## Change in volume per atom and distance to the site's neighbours of point defects in crystals that contain lutetium, calculated values

I computed the change in volume per atom and distance to the site's neighbours for 10 point defects in crystals that contain lutetium with SevenNet-l3i5, using SevenNet, and collect the results in the following table.

```
crystal   crystal structure                                                                defect  change in volume (%)  mean distance to neighbours (Å)
LuBO3                  R-3c                                            Ge-doped, cell of 30 atoms                   2.9                           1.8007
LuYTa2O8                 C2                                                               12.5% F                   1.0                           2.1517
LuYO3                  P3m1                                            Ca-doped, cell of 30 atoms                   1.2                           2.2971
LuVO4                I4_1/a                                                              6.25% Se                   6.5                           2.3771
LaLuY2O6                 Pm                                            Al-doped, cell of 30 atoms                   0.3                           2.4436
LaLuSO2                P3m1  Sr-doped, +1.5% biaxial strain in the (0001) plane, cell of 35 atoms                   1.1                           2.5585
LuSF                   R-3m                                                                25% Zr                  −2.6                           2.6417
RbLuF4                 R-3m                                             K-doped, cell of 24 atoms                  −1.7                           2.6824
Lu2Al8Co             P4/mmm                                            Ti-doped, cell of 33 atoms                  −1.9                           2.8811
RbLuSe2                R-3m                                             K-doped, cell of 28 atoms                  −0.7                           3.4008
```

Crystals with a larger distance to the site's neighbours mostly have a smaller change in volume per atom. Not every pair follows this. For K-doped RbLuSe2 the distance to the site's neighbours is 3.4008 Å and for LuSF with 25% Zr it is 2.6417 Å, so K-doped RbLuSe2 has the larger distance to the site's neighbours, yet the change in volume per atom of K-doped RbLuSe2, −0.7 %, is larger than that of LuSF with 25% Zr, −2.6 %. A further exception is LuVO4 with 6.25% Se against LuYTa2O8 with 12.5% F: LuVO4 with 6.25% Se has the larger distance to the site's neighbours (2.3771 Å versus 2.1517 Å), but its change in volume per atom is larger, at 6.5 % compared with 1.0 %. Of the crystals in the table, 6 contain oxygen. Their mean distance to the site's neighbours is 2.2714 Å, against 2.9015 Å for the remaining ones.